### Results on density, band gap and mean nearest-neighbour distance for crystals of space group P-4m2 that contain arsenic

Listed below are the density, band gap and mean nearest-neighbour distance of 7 crystals of space group P-4m2 that contain arsenic. All values are calculated, with PBEsol+D3 as the method and GPAW as the program.

\begin{tabular}{lrrr}
\hline
crystal & density (g/cm³) & band gap (eV) & mean nearest-neighbour distance (Å) \\
\hline
Li2Mg2BiAs & 4.392 & 0.526 & 2.7272 \\
In2BiAs & 6.686 & 0.000 & 2.7055 \\
AlSbAs2 & 4.625 & 0.000 & 2.5288 \\
GaInAs2 & 5.550 & 0.000 & 2.5037 \\
AlInAs2 & 4.863 & 0.765 & 2.4969 \\
GaAlAs2 & 4.523 & 1.066 & 2.4474 \\
Ga2AsP & 4.754 & 1.084 & 2.3922 \\
\hline
\end{tabular}

- GaInAs2 and AlInAs2 show that a similar mean nearest-neighbour distance need not imply a similar band gap: their mean nearest-neighbour distances are 2.5037 Å and 2.4969 Å, their band gaps 0.000 eV and 0.765 eV.
- Crystals with a larger mean nearest-neighbour distance tend to have a smaller band gap, although the relation is not strict.
- One departure from the trend concerns Li2Mg2BiAs and AlSbAs2. With a mean nearest-neighbour distance of 2.7272 Å, Li2Mg2BiAs lies above AlSbAs2 at 2.5288 Å, but its band gap, 0.526 eV, is larger than that of AlSbAs2, 0.000 eV.